The following 10 crystals that contain manganese were calculated with MACE-MPA-0 in MACE, and the table gives their density, minimum optical phonon frequency, elastic constant C33 and shear modulus.

```
crystal,density (g/cm³),min. optical phonon at Γ (cm⁻¹),C33 (GPa),shear modulus (GPa)
MnWAsP (P3m1),10.07,135,317,99.6
HfMnB (P-62m),11.24,118,330,126.2
Ti2MnCN2 (P3m1),5.76,117,290,144.1
CaMn2Ga2 (I4/mmm),5.17,112,113,27.6
MnCdSn2O6 (R3),6.40,111,176,47.5
Mn6Zn2BN (P4/mmm),6.99,108,263,77.2
Ta2MnFe (P4/mmm),13.75,97,400,99.8
Mn2Zn3Ni (P4/mmm),7.73,57,127,52.5
Mn3Ni2Pd2 (R3m),9.13,55,310,74.7
MnPdPt2 (P4mm),15.02,49,243,63.5
```

The highest elastic constant C33 in the table belongs to Ta2MnFe (400 GPa), the lowest to CaMn2Ga2 (113 GPa). The elastic constant C33 and the shear modulus broadly rise together: a higher elastic constant C33 usually comes with a higher shear modulus. MnWAsP and Ti2MnCN2 do not follow this tendency. MnWAsP has the higher elastic constant C33 (317 GPa against 290 GPa), but its shear modulus (99.6 GPa) is lower than that of Ti2MnCN2 (144.1 GPa).

Not all of these crystals are known to be obtainable, and calculations of this kind cannot settle this. Some exist only on paper.